We computed the formation energy, band gap and density of 15 crystals of space group R3m with revPBE in GPAW 26.7.0. The values are listed below. Band gaps calculated with revPBE are usually smaller than measured ones.

| crystal | formation energy (eV/atom) | band gap (eV) | density (g/cm³) |
|---|---|---|---|
| Ga2AsP | -0.380 | 0.617 | 4.423 |
| GePb2C | 0.941 | 0.000 | 7.794 |
| KNbS3 | -0.932 | 0.658 | 3.021 |
| CoAuSe2 | 0.077 | 0.000 | 7.728 |
| Si2GeC | 0.381 | 0.000 | 3.716 |
| MgPbSeS | -0.847 | 0.941 | 5.829 |
| Cd2TeSe | -0.550 | 0.261 | 5.317 |
| KNbSe3 | -0.762 | 0.292 | 4.200 |
| GeSn2C | 0.638 | 0.000 | 5.763 |
| AlInAsP | -0.394 | 1.021 | 4.055 |
| ZnSiN2 | -0.282 | 0.508 | 4.587 |
| MgZnO2 | -1.885 | 1.649 | 4.016 |
| Al3GaSbAs3 | -0.367 | 0.609 | 4.022 |
| FeAuSe2 | 0.017 | 0.000 | 6.823 |
| ZnGeN2 | 0.141 | 0.000 | 5.639 |

The 4 crystals that contain germanium have a mean band gap of 0.000 eV, compared with 0.596 eV for the remaining crystals. In most cases, a higher formation energy goes together with a smaller band gap. A comparison of Ga2AsP with KNbSe3 runs against this tendency: Ga2AsP has a higher formation energy (-0.380 eV/atom against -0.762 eV/atom), and yet its band gap, 0.617 eV, is larger than the 0.292 eV of KNbSe3.